## Calculated distance to the site's neighbours and change in volume per atom for a set of cobalt-doped crystals

Calculations with MACE-MPA-0 in MACE 0.3.16 provided the distance to the site's neighbours and change in volume per atom of the 9 cobalt-doped crystals collected in the following table.

```json
[
  {"crystal": "ThNi2B2C", "crystal structure": "I4/mmm", "defect": "Co-doped, cell of 30 atoms", "mean distance to neighbours (Å)": 2.06, "change in volume (%)": -0.274},
  {"crystal": "MnRu2Sb", "crystal structure": "Heusler", "defect": "Co-doped, cell of 32 atoms", "mean distance to neighbours (Å)": 2.68, "change in volume (%)": -0.576},
  {"crystal": "TiNbRu2", "crystal structure": "P4/mmm", "defect": "Co-doped, cell of 32 atoms", "mean distance to neighbours (Å)": 2.67, "change in volume (%)": -0.418},
  {"crystal": "Sc2AlIn2N5", "crystal structure": "R3m", "defect": "Co-doped, cell of 40 atoms", "mean distance to neighbours (Å)": 2.22, "change in volume (%)": 0.372},
  {"crystal": "FeS2", "crystal structure": "Pa-3", "defect": "Co-doped, cell of 24 atoms", "mean distance to neighbours (Å)": 2.29, "change in volume (%)": 0.177},
  {"crystal": "ZrHf2Ni4Sb4", "crystal structure": "I-42m", "defect": "Co-doped, cell of 44 atoms", "mean distance to neighbours (Å)": 2.58, "change in volume (%)": -0.016},
  {"crystal": "FeBO3", "crystal structure": "R-3c", "defect": "Co-doped, cell of 40 atoms", "mean distance to neighbours (Å)": 2.11, "change in volume (%)": -0.266},
  {"crystal": "GeC", "crystal structure": "wurtzite", "defect": "Co-doped, cell of 48 atoms", "mean distance to neighbours (Å)": 1.96, "change in volume (%)": -1.184},
  {"crystal": "SiGe", "crystal structure": "zinc blende", "defect": "Co-doped, cell of 32 atoms", "mean distance to neighbours (Å)": 2.29, "change in volume (%)": -0.289}
]
```

Of all the entries, Co-doped MnRu2Sb shows the largest distance to the site's neighbours (2.68 Å), while Co-doped GeC shows the smallest distance to the site's neighbours (1.96 Å). No evident connection between the distance to the site's neighbours and the change in volume per atom can be discerned in these data.